# Ionisation energy, electron affinity and minimum direct gap of films that contain sulfur

Using CP2K 2026.2 at the optB88-vdW level, we calculated the ionisation energy, electron affinity and minimum direct gap of 7 films that contain sulfur. The values are listed below. Structural relaxation was done beforehand, with r2SCAN.

| crystal | crystal structure | film | ionisation energy (eV) | electron affinity (eV) | minimum direct gap (eV) |
|---|---|---|---|---|---|
| HfSnS4(110) | Imma | 7.7 Å | 6.4 | 5.50 | 0.922 |
| Ba2S3(110) | I4_1md | 8.3 Å | 4.5 | 2.52 | 2.022 |
| Zn3SeS2(010) | Imm2 | 5.8 Å | 5.9 | 3.87 | 2.022 |
| ZrS2(100) | Pca2_1 | 6.4 Å | 4.7 | 3.46 | 1.321 |
| ZnHgSeS(11-20) | P3m1 | 4.1 Å | 6.2 | 4.13 | 2.043 |
| Pb2TeS(11-20) | R-3m | 8.7 Å | 4.7 | 3.57 | 1.286 |
| KHgS(001) | C2/m | 7.1 Å | 3.4 | 2.24 | 1.295 |

For this set of crystals, the electron affinity neither rises nor falls consistently with the minimum direct gap. Of the crystals in the table, ZnHgSeS(11-20) has the largest minimum direct gap (2.043 eV) and HfSnS4(110) the smallest minimum direct gap (0.922 eV). A similar minimum direct gap does not imply a similar electron affinity. For Ba2S3(110) and ZnHgSeS(11-20) the minimum direct gaps are 2.022 eV and 2.043 eV, whereas the electron affinities are 2.52 eV and 4.13 eV.